## Crystals that contain niobium: elastic constant C44, elastic constant C12 and shear modulus

The table lists the elastic constant C44, elastic constant C12 and shear modulus of 11 crystals that contain niobium. All values were calculated with MACE-MPA-0 in MACE.

| crystal | C44 (GPa) | C12 (GPa) | shear modulus (GPa) |
|---|---|---|---|
| Ti3Nb3C2N4 (P3m1) | 175.76 | 186.73 | 138.27 |
| NbCo2Cu (P4/mmm) | 99.51 | 243.19 | 60.50 |
| NbCrC2 (P-6m2) | 113.12 | 218.35 | 112.14 |
| Hf2Nb2MoC5 (R-3m) | 205.62 | 173.43 | 175.56 |
| SrNb3C6 (R3m) | 30.07 | 132.82 | 53.43 |
| Ta4NbVC2N4 (P3m1) | 59.06 | 241.93 | 110.94 |
| NbNi3 (P6_3/mmc) | 88.73 | 171.11 | 95.87 |
| BaSrTiNbO6 (P4/nmm) | 80.32 | 116.26 | 88.74 |
| ZrHf2NbO8 (P-42m) | 18.09 | 159.45 | 37.63 |
| HfTaNb4N6 (P3m1) | 120.25 | 254.05 | 165.15 |
| NbSi4C5 (P3m1) | 80.72 | 106.67 | 103.58 |

The elastic constant C44 ranges from 18.09 GPa for ZrHf2NbO8 to 205.62 GPa for Hf2Nb2MoC5. As a rule, a higher elastic constant C44 goes with a higher shear modulus in this table. Compare NbCo2Cu with Ta4NbVC2N4. The elastic constant C44 is higher for NbCo2Cu (99.51 GPa against 59.06 GPa). The shear modulus is lower for NbCo2Cu (60.50 GPa against 110.94 GPa). This runs against the tendency.